# Crystals that contain arsenic: band gap and volume per atom

The table lists the band gap and volume per atom of 19 crystals that contain arsenic, calculated with r2SCAN+D3(BJ) in GPAW 26.7.0. Mean atomic mass is taken from the formula, not from the calculations.

| crystal | structure | band gap (eV) | volume per atom (Å³) | mean atomic mass (u) |
|---|---|---|---|---|
| As4SeS | Pc | 0.00 | 22.01 | 68.5 |
| GaAlAs2 | P4/mmm | 0.00 | 18.31 | 61.6 |
| Sr2AuAs | Heusler | 0.73 | 27.02 | 111.8 |
| SrZn2As2 | P-3m1 | 0.78 | 21.91 | 73.6 |
| GaB2As2P | P3m1 | 0.80 | 15.72 | 45.4 |
| AlBAsN | P-6m2 | 0.83 | 15.71 | 31.7 |
| Na3As | Fm-3m | 1.00 | 21.44 | 36.0 |
| Al4SbAs2P | Cm | 1.20 | 23.49 | 51.3 |
| Ga3AlAs4 | P-43m | 1.41 | 22.60 | 67.0 |
| Al4SbAs3 | I-42m | 1.51 | 24.11 | 56.8 |
| AsSI | Pnma | 1.55 | 27.49 | 78.0 |
| As2TeS2 | I4_1md | 1.57 | 27.48 | 68.3 |
| AlGa3As2P2 | Cmm2 | 1.62 | 21.42 | 56.0 |
| NaLi2As | Heusler | 1.69 | 15.85 | 27.9 |
| Ga3AsP2 | Imm2 | 1.77 | 21.02 | 57.7 |
| GeAsSe | Pnna | 1.88 | 25.55 | 75.5 |
| As2SeS2 | I4_1md | 1.90 | 28.66 | 58.6 |
| As2S3 | P2_1/c | 2.10 | 23.37 | 49.2 |
| SbAsI3Cl3 | P3 | 2.88 | 37.38 | 85.5 |

The largest volume per atom belongs to SbAsI3Cl3, at 37.38 Å³. The smallest volume per atom belongs to AlBAsN, at 15.71 Å³. In most cases, the volume per atom is larger where the mean atomic mass is higher. One case against the trend: for GaAlAs2 the mean atomic mass is 61.6 u and the volume per atom is 18.31 Å³, for As2S3 the mean atomic mass is 49.2 u and the volume per atom is 23.37 Å³. The higher mean atomic mass here comes with the smaller volume per atom. Of the listed crystals, 3 contain antimony. Their mean volume per atom is 28.33 Å³, against 22.22 Å³ for the remainder.